### Poisson's ratio, mean nearest-neighbour distance and Debye temperature for a set of crystals of space group Pn-3m

Listed below are the calculated Poisson's ratio, mean nearest-neighbour distance and Debye temperature of 7 crystals of space group Pn-3m. The calculations were done with PET-OMat-S in UPET.

```
crystal,Poisson's ratio,mean nearest-neighbour distance (Å),elastic Debye temperature (K)
Na2O,0.235,2.189,385
Co2Si3Ge,0.321,2.359,470
Co2SiGe3,0.338,2.420,353
Mg3ZnSi2,0.230,2.709,459
Mg3CdGe2,0.260,2.801,292
Hg3As2,0.476,2.845,53
Cd3Sb2,0.470,2.970,68
```

Among the crystals in the table, Cd3Sb2 has the largest mean nearest-neighbour distance (2.970 Å) and Na2O has the smallest mean nearest-neighbour distance (2.189 Å). In most cases, a higher Debye temperature goes together with a smaller mean nearest-neighbour distance. A comparison of Co2Si3Ge with Na2O runs against this tendency: Co2Si3Ge has a higher Debye temperature (470 K against 385 K), and yet its mean nearest-neighbour distance, 2.359 Å, is larger than the 2.189 Å of Na2O.